We start with 9 crystals of space group Immm. Their densities of states near the Fermi level were calculated with WC in GPAW, and the table shows the results. Keep in mind that a different method, PBE, was used to relax the crystal structures before these calculations were done. The column with the mean atomic mass follows from the formula alone, not from the calculations.

| crystal | DOS within 0.2 eV of the Fermi level (states/eV per atom) | mean atomic mass (u) |
|---|---|---|
| Hf2TaC3 | 0.231 | 95.7 |
| Ti2NbN3 | 0.439 | 38.4 |
| Ni2Ru3 | 1.403 | 84.1 |
| CuPb2O3 | 0.152 | 87.7 |
| NbMo2N3 | 0.618 | 54.5 |
| Ti2TaC3 | 0.274 | 52.1 |
| InNi2Sb | 0.560 | 88.5 |
| Fe3Ni2 | 0.889 | 57.0 |
| TiTa2C3 | 0.310 | 74.3 |

At one end of the range is Ni2Ru3, whose density of states near the Fermi level is highest in the table at 1.403 states/eV per atom, and at the other end is CuPb2O3, whose density of states near the Fermi level is lowest, at 0.152 states/eV per atom. We looked for a connection between mean atomic mass and density of states near the Fermi level in these data but found none that is clear. Taking the mean density of states near the Fermi level of the 3 crystals that contain nickel gives 0.951 states/eV per atom, and the same mean for all the others gives 0.337 states/eV per atom.